Consider 12 crystals of the Cu3Au type. For each of them, entropy at 298 K, product of resistivity and mean free path and lattice parameter a were calculated with PBEsol, using VASP 6.6.1, and the results are collected in the table.

```
crystal,entropy at 298 K (J/(K·mol of atoms)),resistivity × mean free path (×10⁻¹⁶ Ω m²),a (Å)
SrBi3,56.51,12.576,4.987
NaPb3,54.74,9.567,4.849
YSn3,48.17,8.998,4.645
YIn3,44.21,10.786,4.567
ScIn3,42.52,10.464,4.456
ScAl3,23.42,13.143,4.073
ScGa3,35.02,8.830,4.048
TaIr3,34.41,13.137,3.885
NiW3,35.80,6.391,3.864
TaRu3,34.90,4.841,3.855
Pd3Ru,34.32,4.385,3.844
PtRh3,32.90,3.335,3.813
```

Product of resistivity and mean free path and lattice parameter a tend to move together here, a larger product of resistivity and mean free path mostly coming with a larger lattice parameter a. Against the tendency, TaIr3 combines a larger product of resistivity and mean free path than YSn3 (13.137 ×10⁻¹⁶ Ω m² against 8.998 ×10⁻¹⁶ Ω m²) with a lattice parameter a that is smaller (3.885 Å against 4.645 Å). We find a further exception in ScAl3 and NaPb3. Although ScAl3 has the larger product of resistivity and mean free path of the two, 13.143 ×10⁻¹⁶ Ω m² compared with 9.567 ×10⁻¹⁶ Ω m², its lattice parameter a (4.073 Å) is smaller than that of NaPb3 (4.849 Å). The product of resistivity and mean free path ranges from 3.335 ×10⁻¹⁶ Ω m² for PtRh3 up to 13.143 ×10⁻¹⁶ Ω m² for ScAl3.